# Table of formation energy and mean nearest-neighbour distance for crystals that contain gold

PBEsol calculations in the unnamed plane-wave code give the formation energy and mean nearest-neighbour distance of the 9 crystals that contain gold listed here. The formula alone fixes the mean atomic mass, so it is not a result of the calculations.

| crystal | structure | formation energy (eV/atom) | mean atomic mass (u) | mean nearest-neighbour distance (Å) |
|---|---|---|---|---|
| Li3AgAuF5 | Imm2 | -1.970 | 42.07 | 2.029 |
| LaAu2B2 | I4/mmm | -0.119 | 110.89 | 2.274 |
| GaAuSb | P4/nmm | 0.064 | 129.48 | 2.658 |
| AgAuSe | P6_3/mmc | 0.152 | 127.94 | 2.740 |
| CuAu2Pd3Sn2 | Pmm2 | -0.294 | 126.77 | 2.792 |
| InAgAu2Sb | P3m1 | -0.021 | 147.68 | 2.793 |
| InAu | Cm | -0.083 | 155.89 | 2.811 |
| YMgAu | P-62m | -0.445 | 103.39 | 2.848 |
| CuAu2Sb2 | I4/mmm | 0.299 | 140.20 | 2.853 |

The formation energy ranges from -1.970 eV/atom for Li3AgAuF5 to 0.299 eV/atom for CuAu2Sb2. A higher formation energy tends to go with a higher mean atomic mass. Against this tendency, AgAuSe has a higher formation energy than InAu (0.152 eV/atom against -0.083 eV/atom) and yet a lower mean atomic mass (127.94 u against 155.89 u). The 3 crystals that contain antimony have a mean formation energy of 0.114 eV/atom, the others one of -0.460 eV/atom.

Not all of these crystals need be makeable, and calculations of this kind cannot tell. Some exist only on paper.